**Maximum atomic spin moment and change in volume per atom of point defects in crystals that contain oxygen**

The maximum atomic spin moment and change in volume per atom given here for 10 point defects in crystals that contain oxygen are calculated values (HSE06, VASP 6.6.1).

| crystal | crystal structure | defect | max. spin moment of an atom (μB) | change in volume (%) |
|---|---|---|---|---|
| SiO2 | rutile | 6.25% H | 0.207 | 1.97 |
| YGaO3 | P6_3cm | Pb-doped, cell of 30 atoms | 0.248 | 4.10 |
| Sc2Si2O7 | C2/m | Mn-doped, cell of 33 atoms | 3.795 | -1.14 |
| In2O3 | R-3c | 25% Au | 0.909 | 0.62 |
| La2O3 | P-3m1 | Ge-doped, cell of 30 atoms | 0.676 | 5.06 |
| Li3PO4 | Pmn2_1 | N-doped, cell of 32 atoms | 0.562 | 1.08 |
| Al2O3 | R-3c | Cu-doped, cell of 40 atoms | 1.033 | 0.69 |
| Li3NbO4 | I-43m | N-doped, cell of 32 atoms | 0.526 | 0.90 |
| Si3Bi2O9 | P6_3/m | Ti-doped, cell of 28 atoms | 0.867 | -2.86 |
| Zr3GeO8 | I-42m | P-doped, cell of 24 atoms | 0.334 | 9.09 |

In general, the maximum atomic spin moment is smaller where the change in volume per atom is larger. One deviation concerns Ge-doped La2O3 and SiO2 with 6.25% H: with 5.06 % against 1.97 %, Ge-doped La2O3 has the larger change in volume per atom, yet its maximum atomic spin moment, 0.676 μB, is larger than the 0.207 μB of SiO2 with 6.25% H. The same deviation occurs for Cu-doped Al2O3 relative to Ti-doped Si3Bi2O9. The larger change in volume per atom belongs to Cu-doped Al2O3 (0.69 % vs. -2.86 %), but its maximum atomic spin moment is larger (1.033 μB vs. 0.867 μB). The 3 crystals that contain silicon have a mean change in volume per atom of -0.68 %, compared with 3.08 % for the others. The largest change in volume per atom in the table is found for P-doped Zr3GeO8, with 9.09 %. The smallest change in volume per atom is that of Ti-doped Si3Bi2O9, with -2.86 %.